### Crystals of space group Pmm2, calculated mean nearest-neighbour distance, density and formation energy

For 8 crystals of space group Pmm2, Quantum ESPRESSO 7.5 calculations at the PBE level give the mean nearest-neighbour distance, density and formation energy shown below.

| crystal | mean nearest-neighbour distance (Å) | density (g/cm³) | formation energy (eV/atom) |
|---|---|---|---|
| ZrTiSi2O8 | 1.7422 | 2.81 | −2.884 |
| Sr2CdGeO5 | 2.0861 | 5.12 | −1.861 |
| ZnBe2CdTeSe3 | 2.3850 | 5.06 | −0.573 |
| Cd8Te6SeS | 2.7473 | 5.40 | −0.481 |
| In2Ag4SnSb | 2.9189 | 8.35 | 0.060 |
| AgPtMo2 | 2.7465 | 12.98 | 0.113 |
| In2B2AsN3 | 1.8619 | 5.49 | 0.126 |
| TiCu2W | 2.6665 | 10.42 | 0.219 |

Crystals with a higher formation energy mostly have a higher density as well. Against this tendency, the formation energy of ZnBe2CdTeSe3 exceeds that of Sr2CdGeO5 (−0.573 eV/atom against −1.861 eV/atom), while its density is lower: 5.06 g/cm³ against 5.12 g/cm³. Of all entries, TiCu2W has the highest formation energy (0.219 eV/atom) and ZrTiSi2O8 the lowest (−2.884 eV/atom). Densities from PBE are usually slightly too low, because its volumes are slightly larger than measured. Not all of these crystals are necessarily makeable, which these calculations cannot show. Some exist only on paper.